The table below lists the surface energy and mean nearest-neighbour distance of 11 films with (11-20) faces, calculated with PET-OMAD-S in UPET 0.3.1.

```
crystal             crystal structure   film  surface energy (J/m²)  mean nearest-neighbour distance (Å)
InSb(11-20)                  wurtzite  6.9 Å                  0.392                               2.8047
SnPbSe2(11-20)                   R-3m  4.3 Å                  0.244                               2.7551
Cd5Te4S(11-20)                    R3m  4.5 Å                  0.214                               2.6586
Al2InAs3(11-20)                  P3m1  8.3 Å                  0.648                               2.4719
Al3In2As3P2(11-20)                R3m  4.0 Å                  0.615                               2.4121
Zn2AsBr(11-20)                    R3m  8.1 Å                  0.204                               2.3908
MgZn2CdS4(11-20)                 P3m1  7.8 Å                  0.432                               2.3168
Ta2C(11-20)                 CdI2 type  6.2 Å                  3.645                               2.1148
HfWN2(11-20)                    P-6m2  8.7 Å                  2.401                               2.1075
TaMoN2(11-20)                    P3m1  7.7 Å                  1.373                               1.9714
GaAlN2(11-20)                    P3m1  9.5 Å                  2.076                               1.8645
```

Among the entries, InSb(11-20) has the largest mean nearest-neighbour distance, at 2.8047 Å, and GaAlN2(11-20) has the smallest mean nearest-neighbour distance, at 1.8645 Å. The surface energy and the mean nearest-neighbour distance show a broad tendency to run in opposite directions. Crystals with a higher surface energy mostly have a smaller mean nearest-neighbour distance. The trend does not hold for all pairs. The surface energy of InSb(11-20) is higher than that of Zn2AsBr(11-20) (0.392 J/m² against 0.204 J/m²), but its mean nearest-neighbour distance is larger (2.8047 Å against 2.3908 Å).